## Computed electron affinity and band gap across films that contain nitrogen

The table lists electron affinity and band gap for 12 films that contain nitrogen. All values were obtained from LDA calculations in VASP 6.6.1. Prior to these calculations, the geometries were relaxed using PBEsol.

| crystal | crystal structure | film | electron affinity (eV) | band gap (eV) |
|---|---|---|---|---|
| Al5InN6(010) | C2/m | 8.9 Å | 4.420 | 0.3 |
| InN(10-10) | wurtzite | 6.1 Å | 4.903 | 0.6 |
| ZnGeN2(11-20) | R3m | 6.4 Å | 5.144 | 0.8 |
| Sc2InN3(110) | I4/mmm | 9.1 Å | 3.285 | 1.1 |
| Li4NCl(11-20) | R-3m | 5.4 Å | 1.857 | 1.4 |
| GaAlN2(11-20) | P3m1 | 4.7 Å | 4.203 | 1.6 |
| GaN(10-10) | wurtzite | 13.8 Å | 4.406 | 1.6 |
| AlBN2(11-20) | P3m1 | 4.3 Å | 3.442 | 1.8 |
| ScGaN2(11-20) | P3m1 | 10.1 Å | 2.759 | 1.9 |
| CdCN2(110) | I-42d | 3.4 Å | 3.273 | 2.5 |
| AlN(10-10) | wurtzite | 10.8 Å | 3.273 | 2.7 |
| NaPN2(110) | I-42d | 8.8 Å | 2.624 | 2.9 |

We find the smallest band gap for Al5InN6(010), 0.3 eV, and the largest for NaPN2(110), 2.9 eV. In general, electron affinity falls as band gap rises in this set. An exception is CdCN2(110), whose band gap of 2.5 eV exceeds that of Li4NCl(11-20) (1.4 eV), yet whose electron affinity (3.273 eV) is larger than that of Li4NCl(11-20) (1.857 eV). The 3 crystals that contain indium have a mean band gap of 0.7 eV, the others 1.9 eV.